This table summarises the phonon-limited resistivity at 300 K, elastic constant C13 and lattice parameter c of 6 crystals with the hcp structure. The values are not measured but were calculated with r2SCAN in the unnamed plane-wave code.

```
crystal  resistivity from phonons at 300 K (μΩ cm)  C13 (GPa)  c (Å)
Lu                                              52       20.1   5.45
Mg                                               4       21.3   5.11
Sc                                              58       28.6   5.19
Zr                                              42       63.3   5.17
Ru                                               7      186.8   4.26
Os                                               7      233.5   4.32
```

The elastic constant C13 ranges from 20.1 GPa for Lu to 233.5 GPa for Os. The table shows a broad inverse tendency: where the lattice parameter c is larger, the elastic constant C13 is usually lower. One departure concerns Sc and Mg. With a lattice parameter c of 5.19 Å, Sc exceeds Mg (5.11 Å), while its elastic constant C13, at 28.6 GPa, is higher than that of Mg, at 21.3 GPa.